### Calculated density of states near the Fermi level and maximum atomic spin moment for films that contain manganese

The table below lists the density of states near the Fermi level and maximum atomic spin moment of 21 films that contain manganese, all calculated with PBEsol in Quantum ESPRESSO 7.5.

| crystal | crystal structure | film | DOS within 0.2 eV of the Fermi level (states/eV per atom) | max. spin moment of an atom (μB) |
|---|---|---|---|---|
| MnFe3Co(100) | – | 11 Å, Mn at the surface | 0.93 | 3.146 |
| MnMo(010) | Cmmm | 6.4 Å | 1.26 | 2.027 |
| Mn2CoIrGe2(11-20) | P-6m2 | 6.2 Å | 0.76 | 3.072 |
| MnCoAs(100) | P4/nmm | 3.6 Å | 1.15 | 3.075 |
| MnAlPt(11-20) | P6_3/mmc | 4.3 Å | 0.90 | 3.574 |
| Mn2AuIr(110) | P4/mmm | 5.9 Å | 1.02 | 3.851 |
| MnNi2Ge(110) | Heusler | 8.1 Å | 0.63 | 3.633 |
| MnFeNi2(110) | Pmmm | 4.0 Å | 0.95 | 3.401 |
| Li2Mn(0001) | – | 15 Å, Mn at the surface | 0.68 | 3.994 |
| MnNiTe2(10-10) | P-3m1 | 6.9 Å | 0.62 | 3.499 |
| BaNbMnAs2(100) | I-4m2 | 6.0 Å | 0.58 | 3.222 |
| MnP(001) | Pnma | 11.6 Å | 0.66 | 1.980 |
| MnNiSb(110) | half-Heusler | 10.3 Å | 0.34 | 3.600 |
| MnPdGe(10-10) | P-62m | 16.2 Å | 0.42 | 3.525 |
| RbMnTe2(100) | I-4m2 | 8.6 Å | 0.36 | 3.812 |
| Mn3P2Te(100) | – | 8 Å, Te at the surface | 0.73 | 2.579 |
| Mn5Ni2Pd3Ge5(10-10) | – | 10 Å, Ni at the surface | 0.52 | 3.537 |
| MnBe3(111) | Cu3Au type | 5.6 Å | 0.67 | 1.083 |
| MnCoNi2B2(110) | Fmm2 | 3.6 Å | 0.87 | 3.056 |
| MnS2(001) | Pa-3 | 8.2 Å | 0.45 | 2.507 |
| Mn2Ni5W3(110) | – | 9 Å, Mn at the surface | 0.96 | 3.510 |

There is no obvious connection between the density of states near the Fermi level and the maximum atomic spin moment across these crystals. Averaged over the 4 entries that contain cobalt, the density of states near the Fermi level is 0.93 states/eV per atom, while the remaining crystals average 0.69 states/eV per atom. Li2Mn(0001) and MnBe3(111) have nearly the same density of states near the Fermi level (0.68 states/eV per atom and 0.67 states/eV per atom), yet their maximum atomic spin moment differs clearly, at 3.994 μB and 1.083 μB.